**Calculated volume per atom, formation energy and maximum atomic spin moment of crystals that contain arsenic**

The table below lists 9 crystals that contain arsenic with their volume per atom, formation energy and maximum atomic spin moment. All values were calculated with PBE+U in VASP.

```
crystal               volume per atom (Å³)  formation energy (eV/atom)  max. spin moment of an atom (μB)
Ni3As2O8 (Cmce)                       10.9                       −1.54                               1.8
CaMn2As2O8 (R-3)                      12.1                       −2.12                               4.7
Ti2MnAs2O10 (P2_1/c)                  13.4                       −2.48                               4.6
Cr3As2O8 (P2_1/c)                     13.7                       −1.87                               3.8
KNiAsO4 (R-3)                         15.3                       −1.81                               1.8
CdCoAs2O7 (C2/c)                      15.7                       −1.58                               2.7
GdFe4As12 (Im-3)                      17.1                       −0.36                               6.9
GdNi4As12 (Im-3)                      18.1                       −0.27                               7.0
GdAuAs2 (Cmce)                        21.1                       −0.73                               6.9
```

On the whole, a larger volume per atom goes with a higher formation energy in this table. Expect some exceptions. The tendency does not hold for Cr3As2O8 and Ni3As2O8. The volume per atom of Cr3As2O8 is 13.7 Å³ and that of Ni3As2O8 is 10.9 Å³, but the formation energy of Cr3As2O8 (−1.87 eV/atom) is lower than that of Ni3As2O8 (−1.54 eV/atom). GdAuAs2 comes out on top in volume per atom, at 21.1 Å³, while Ni3As2O8 sits at the bottom with 10.9 Å³.